**Computed values: elastic constant C44 and band gap of crystals of space group P6_3/mmc**

Below are the elastic constant C44 and band gap of 8 crystals of space group P6_3/mmc. We calculated them with PBE, using VASP 6.6.1.

| crystal | C44 (GPa) | band gap (eV) |
|---|---|---|
| Nb2BP | 199.9 | 0.000 |
| Zn2In2O5 | 42.0 | 0.719 |
| BaLiPdH3 | 8.2 | 1.276 |
| GaAgO2 | 16.4 | 0.588 |
| CuInS2 | 4.5 | 0.791 |
| SrGa2P2 | 43.7 | 0.248 |
| TiAs | 114.4 | 0.000 |
| TiMoN2 | 213.8 | 0.000 |

Crystals with a larger band gap tend to have a lower elastic constant C44. The rule is not strict. Zn2In2O5 is an exception. Its band gap is larger than that of GaAgO2 (0.719 eV against 0.588 eV). Yet its elastic constant C44 is higher: 42.0 GPa against 16.4 GPa.